## Formation energy, density and volume per atom for a set of crystals of two elements

For 9 crystals of two elements, we calculated the formation energy, density and volume per atom using PBE as implemented in GPAW 26.7.0, and the results are collected here. We list the mean atomic mass for reference. It follows from the formula.

| crystal | structure | mean atomic mass (u) | formation energy (eV/atom) | density (g/cm³) | volume per atom (Å³) |
|---|---|---|---|---|---|
| TiH2 | fluorite | 17 | −0.488 | 3.84 | 7.192 |
| Mn3Ge | P6_3/mmc | 59 | −0.053 | 8.16 | 12.085 |
| MnPd | P4/mmm | 81 | −0.236 | 9.08 | 14.750 |
| Hf8C5 | R-3m | 114 | −0.803 | 12.32 | 15.426 |
| Al2Ga | C2/m | 41 | 0.028 | 3.98 | 17.208 |
| TaAl12 | Im-3 | 39 | −0.062 | 3.72 | 17.340 |
| SrSi2 | P4_332 | 48 | −0.363 | 3.37 | 23.589 |
| Cd3P2 | Ia-3 | 80 | −0.067 | 5.48 | 24.203 |
| LaY | R-3m | 114 | 0.007 | 5.49 | 34.477 |

The mean atomic mass and the density broadly rise together: where the mean atomic mass is higher, the density is mostly higher. An exception appears for SrSi2 and TiH2, where SrSi2 has the higher mean atomic mass (48 u against 17 u) but a lower density (3.37 g/cm³ against 3.84 g/cm³).

SrSi2 has heavier atoms than TiH2, yet it is less dense. The reason is the volume per atom, 23.589 Å³ for SrSi2 against 7.192 Å³ for TiH2. A similar mean atomic mass does not mean a similar density: MnPd and Cd3P2 have 81 u and 80 u, but 9.08 g/cm³ and 5.48 g/cm³. Among these crystals, Hf8C5 has the highest density (12.32 g/cm³) and SrSi2 the lowest (3.37 g/cm³).